Listed below are 6 crystals that contain nitrogen with their Poisson's ratio, effective hole mass and Young's modulus, as computed with PBEsol in the unnamed plane-wave code.

| crystal | structure | Poisson's ratio | hole mass (mₑ) | Young's modulus (GPa) |
|---|---|---|---|---|
| Sc2AlGaN4 | I-4 | 0.3487 | 2.66 | 151.28 |
| Zn2GaPN4 | I-4 | 0.2729 | 1.01 | 266.16 |
| SiGe2Sn3N8 | Cm | 0.2494 | 0.77 | 306.00 |
| Ge3Sn3N8 | Imm2 | 0.2525 | 0.76 | 290.74 |
| Si3Sn3N8 | Imm2 | 0.2641 | 0.74 | 316.79 |
| Si2GeSn3N8 | Cm | 0.2641 | 0.69 | 305.00 |

The table shows a tendency for the Young's modulus and the effective hole mass to vary in opposite directions. Contrary to this tendency, the effective hole mass of SiGe2Sn3N8 (0.77 mₑ) is larger than that of Ge3Sn3N8 (0.76 mₑ), even though the Young's modulus of SiGe2Sn3N8 (306.00 GPa) is higher than that of Ge3Sn3N8 (290.74 GPa).